Logged here are 10 films that contain zirconium with their mean nearest-neighbour distance, work function and density of states near the Fermi level, computed at the r2SCAN level using the unnamed code.

```
crystal,crystal structure,film,mean nearest-neighbour distance (Å),work function (eV),DOS within 0.2 eV of the Fermi level (states/eV per atom)
ZrHf2TiN4(010),C2/m,7.9 Å,2.106,3.355,0.499
Zr3O2(10-11),R-3c,11.5 Å,2.199,2.917,0.485
Zr2N(100),rutile,10.7 Å,2.229,3.381,0.772
ZrN(110),rock salt,14.5 Å,2.232,2.765,0.367
ZrNi2Si2(100),I4/mmm,7.5 Å,2.339,4.618,0.802
Zr2Ti3Si10(001),–,"11 Å, Zr at the surface",2.541,3.233,0.428
Zr2Rh(101),I4/mcm,6.3 Å,2.651,3.809,1.206
ZrHfSn(10-10),P-62m,13.3 Å,2.911,3.861,0.778
Zr2Sb(100),I4/mmm,8.2 Å,2.937,3.705,1.044
YZr3(10-11),–,"10 Å, Y at the surface",3.128,3.421,1.127
```

By and large, the density of states near the Fermi level rises with the work function. Crystals whose work function is larger tend to have a density of states near the Fermi level that is higher. ZrHfSn(10-10) goes against this: its work function is larger than that of YZr3(10-11) (3.861 eV against 3.421 eV), yet its density of states near the Fermi level is lower (0.778 states/eV per atom against 1.127 states/eV per atom). ZrNi2Si2(100) and Zr2Rh(101) also break the pattern. Although ZrNi2Si2(100) has a larger work function than Zr2Rh(101) (4.618 eV and 3.809 eV respectively), its density of states near the Fermi level is lower: 0.802 states/eV per atom, compared with 1.206 states/eV per atom.